Elastic constant C11, birefringence and electronic permittivity for a set of crystals that contain rubidium

Calculations with PBEsol in the unnamed plane-wave code provide the elastic constant C11, birefringence and electronic permittivity of the 14 crystals that contain rubidium shown in the table below.

| crystal | structure | C11 (GPa) | birefringence, extraordinary less ordinary index | electronic relative permittivity |
|---|---|---|---|---|
| Rb2KTaNb2O9 | P3m1 | 235 | −0.083 | 5.479 |
| ThRb2F6 | P-62m | 68 | 0.035 | 2.416 |
| Rb2KTa3O9 | P3m1 | 281 | −0.016 | 5.514 |
| RbZnF3 | cubic perovskite | 127 | 0.000 | 2.570 |
| RbInS2 | I4/mcm | 45 | 0.307 | 4.936 |
| RbKNb2O6 | R3m | 223 | −0.108 | 5.441 |
| Rb2KTa2NbO9 | P3m1 | 255 | −0.050 | 5.518 |
| Rb2IBrO6 | R3m | 46 | −0.144 | 3.322 |
| RbPF6 | R-3 | 22 | 0.015 | 1.911 |
| Rb2SnCl6 | Fm-3m | 19 | 0.000 | 2.963 |
| Rb4Br3Cl | Im-3m | 39 | 0.000 | 2.935 |
| Rb2KNb3O9 | P3m1 | 218 | −0.114 | 5.412 |
| RbCdF3 | cubic perovskite | 117 | 0.000 | 2.481 |
| RbMgF3 | cubic perovskite | 127 | 0.000 | 2.254 |

The elastic constant C11 and the electronic permittivity rise together in most cases, though not in every pair of crystals. RbMgF3 departs from this trend. Its elastic constant C11 is higher than that of Rb2SnCl6 (127 GPa against 19 GPa), yet its electronic permittivity is lower (2.254 against 2.963). The comparison of RbZnF3 with RbInS2 likewise departs from the trend. Here RbZnF3 exhibits the higher elastic constant C11 (127 GPa versus 45 GPa), yet its electronic permittivity of 2.570 is lower than the 4.936 found for RbInS2. Separating out the 5 crystals that contain potassium gives a mean elastic constant C11 of 242 GPa for this group and 68 GPa for the others.